**Crystals of space group Pmc2_1: band gap on the k-point mesh, formation energy and maximum atomic spin moment**

We take 14 crystals of space group Pmc2_1 and compare their band gap on the k-point mesh, formation energy and maximum atomic spin moment, calculated with PBE+U using VASP. Gaps under 0.1 eV are given as zero. Mean atomic mass is read off the composition, so it is not a result of the runs.

| crystal | gap on the k-point mesh (eV) | formation energy (eV/atom) | mean atomic mass (u) | max. spin moment of an atom (μB) |
|---|---|---|---|---|
| Mg3NiSi2O8 | 4.45 | −2.95 | 22.55 | 1.81 |
| GdFe2BiO6 | 2.64 | −2.25 | 57.39 | 6.84 |
| NaHfFeO4 | 2.24 | −2.73 | 45.90 | 4.31 |
| CsRbV2F10 | 2.23 | −3.17 | 36.45 | 0.99 |
| CoNi3Ge2O8 | 2.13 | −1.65 | 36.30 | 2.73 |
| LuYV2O6 | 1.94 | −3.31 | 46.18 | 1.82 |
| NaFeSnO4 | 1.89 | −1.95 | 37.36 | 4.30 |
| KNb2VO7 | 1.84 | −2.79 | 35.26 | 1.94 |
| CsV2BiO7 | 1.81 | −2.20 | 50.52 | 0.00 |
| Eu4SiGeS8 | 1.75 | −1.70 | 68.93 | 6.74 |
| SrLaFe2O5 | 1.40 | −2.58 | 46.47 | 4.20 |
| Eu2RhRuGe2 | 0.00 | −0.50 | 108.86 | 6.73 |
| K2GdCdSb2 | 0.00 | −0.49 | 98.56 | 7.03 |
| Gd2PdIrSi2 | 0.00 | −0.94 | 111.55 | 6.92 |

The mean band gap on the k-point mesh is 2.26 eV for the 9 crystals that contain oxygen and 0.80 eV for all the others. As the band gap on the k-point mesh goes up, the mean atomic mass mostly goes down. Compare GdFe2BiO6 and KNb2VO7. The band gap on the k-point mesh of GdFe2BiO6 is larger (2.64 eV against 1.84 eV), but its mean atomic mass is higher (57.39 u against 35.26 u).